Formation energy and Young's modulus, computed for crystals of three elements

Values of formation energy and Young's modulus for 10 crystals of three elements are given below. They were computed with GPAW using WC.

```
crystal         structure  formation energy (eV/atom)  Young's modulus (GPa)
Cu2CN2             I4/mmm                       0.396                     69
LiSc2Co           Heusler                      -0.164                     77
GaBP2               P-4m2                      -0.184                    196
GaB3P4              P-43m                      -0.202                    258
Ga4As3P              Amm2                      -0.321                    110
LaAlGa              P-6m2                      -0.588                    120
Al3P2N               P3m1                      -0.597                    123
ScPdAs       half-Heusler                      -1.068                    114
MgTiO3   cubic perovskite                      -2.588                    238
ZrSiO4              F-43m                      -3.015                     56
```

Young's modulus: maximum 258 GPa for GaB3P4, minimum 56 GPa for ZrSiO4. The values of Young's modulus give no clear indication of formation energy here.